## A table of elemental crystals with volume per atom and density

Here are 12 elemental crystals. We calculated their volume per atom and density with revPBE, using VASP 6.6.1.

```
crystal  structure  volume per atom (Å³)  density (g/cm³)
Bi            R-3m                 38.18             9.09
Cd          P6/mmm                 24.95             7.48
Sn        I4_1/amd                 29.04             6.79
Zr           Pm-3m                 25.27             5.99
La          P6/mmm                 38.63             5.97
Ti          P6/mmm                 17.49             4.54
Si             P-1                 14.77             3.16
Si          P6/mmm                 15.14             3.08
B              bcc                  6.22             2.89
Na             bcc                 39.26             0.97
K           P6/mmm                 80.23             0.81
Li        I4_1/amd                 20.93             0.55
```

Which crystal has the largest volume per atom? That's K, at 80.23 Å³. The smallest belongs to B, at 6.22 Å³. Compare the density with the volume per atom. There's no clear pattern in this table. Density equals mean atomic mass over volume per atom. If the mass is in u and the volume in Å³, the factor 1.6605 converts to g/cm³.